For 10 crystals that contain tin the calculated net spin moment per atom outside the frozen 4f shells and volume per atom are given below. The calculations used PBE and were run in VASP.

| crystal | structure | net moment per atom, without frozen 4f (μB) | volume per atom (Å³) |
|---|---|---|---|
| DyMn6Ge2Sn4 | P6/mmm | 0.97 | 16.6 |
| ErMnCu4Sn | Pnma | 0.52 | 15.9 |
| Tb3Co8Sn4 | P6_3mc | 0.49 | 17.1 |
| Ho7Cr4Sn13 | Pm | 0.21 | 24.7 |
| Dy2FeRh2Sn5 | Cmc2_1 | 0.19 | 21.2 |
| TbCo2Sn2 | P4/nmm | 0.01 | 19.3 |
| Tm2Mn3Sn5 | Cmc2_1 | 0.00 | 21.7 |
| Nd3Mn2Ga5Sn4 | Immm | 0.00 | 22.0 |
| Nd2NiSn3 | P6/mmm | 0.00 | 25.9 |
| Tb2GaFe3Sn4 | Cmc2_1 | 0.00 | 20.2 |

The largest volume per atom in the table belongs to Nd2NiSn3 (25.9 Å³), the smallest to ErMnCu4Sn (15.9 Å³). In most pairs of crystals, the one with the larger net spin moment per atom outside the frozen 4f shells has the smaller volume per atom. For Ho7Cr4Sn13 and Tb2GaFe3Sn4 the order is different: Ho7Cr4Sn13 has the larger net spin moment per atom outside the frozen 4f shells (0.21 μB versus 0.00 μB), while its volume per atom (24.7 Å³) is larger than that of Tb2GaFe3Sn4 (20.2 Å³).